**Table of calculated work function and density of states near the Fermi level for films that contain titanium**

The table lists the calculated work function and density of states near the Fermi level of 14 films that contain titanium. All values were obtained with PBEsol in Quantum ESPRESSO.

```json
[
  {"crystal": "Ti2CrN3(001)", "crystal structure": "Immm", "film": "17.5 Å", "work function (eV)": 3.5, "DOS within 0.2 eV of the Fermi level (states/eV per atom)": 0.38},
  {"crystal": "TiAl3CuPt(010)", "crystal structure": "Amm2", "film": "7.4 Å", "work function (eV)": 4.2, "DOS within 0.2 eV of the Fermi level (states/eV per atom)": 0.62},
  {"crystal": "Ti5NbN6(100)", "crystal structure": "C2/m", "film": "13.5 Å", "work function (eV)": 3.4, "DOS within 0.2 eV of the Fermi level (states/eV per atom)": 0.40},
  {"crystal": "TiPtSiGe(100)", "crystal structure": "–", "film": "7 Å, Pt at the surface", "work function (eV)": 5.0, "DOS within 0.2 eV of the Fermi level (states/eV per atom)": 0.71},
  {"crystal": "TiIrO4(100)", "crystal structure": "Cmmm", "film": "12.8 Å", "work function (eV)": 5.9, "DOS within 0.2 eV of the Fermi level (states/eV per atom)": 0.47},
  {"crystal": "HfTiAg(100)", "crystal structure": "I4mm", "film": "7.7 Å", "work function (eV)": 3.6, "DOS within 0.2 eV of the Fermi level (states/eV per atom)": 1.11},
  {"crystal": "TiNbGe4(110)", "crystal structure": "F222", "film": "4.3 Å", "work function (eV)": 4.4, "DOS within 0.2 eV of the Fermi level (states/eV per atom)": 0.55},
  {"crystal": "TiCd(100)", "crystal structure": "P4/nmm", "film": "10.0 Å", "work function (eV)": 3.7, "DOS within 0.2 eV of the Fermi level (states/eV per atom)": 0.98},
  {"crystal": "Ti3Al2Ga(100)", "crystal structure": "–", "film": "8 Å, Al at the surface", "work function (eV)": 4.0, "DOS within 0.2 eV of the Fermi level (states/eV per atom)": 1.22},
  {"crystal": "ZrTiN2(11-20)", "crystal structure": "R-3m", "film": "6.2 Å", "work function (eV)": 3.0, "DOS within 0.2 eV of the Fermi level (states/eV per atom)": 0.50},
  {"crystal": "Ti2Al3Ir(010)", "crystal structure": "–", "film": "12 Å, Ir at the surface", "work function (eV)": 4.2, "DOS within 0.2 eV of the Fermi level (states/eV per atom)": 0.71},
  {"crystal": "TiVCN(11-20)", "crystal structure": "R3m", "film": "4.4 Å", "work function (eV)": 4.0, "DOS within 0.2 eV of the Fermi level (states/eV per atom)": 0.53},
  {"crystal": "TiS(10-10)", "crystal structure": "NiAs type", "film": "11.1 Å", "work function (eV)": 4.0, "DOS within 0.2 eV of the Fermi level (states/eV per atom)": 0.83},
  {"crystal": "Ti3H4F2(101)", "crystal structure": "–", "film": "8 Å, F at the surface", "work function (eV)": 3.9, "DOS within 0.2 eV of the Fermi level (states/eV per atom)": 0.52}
]
```

- The highest density of states near the Fermi level in the table is found for Ti3Al2Ga(100), at 1.22 states/eV per atom, and the lowest for Ti2CrN3(001), at 0.38 states/eV per atom.
- When the crystals are compared by density of states near the Fermi level, no consistent trend in the work function is observed.
- A mean density of states near the Fermi level of 0.45 states/eV per atom is obtained for the 4 crystals that contain nitrogen, compared with 0.77 states/eV per atom for the rest.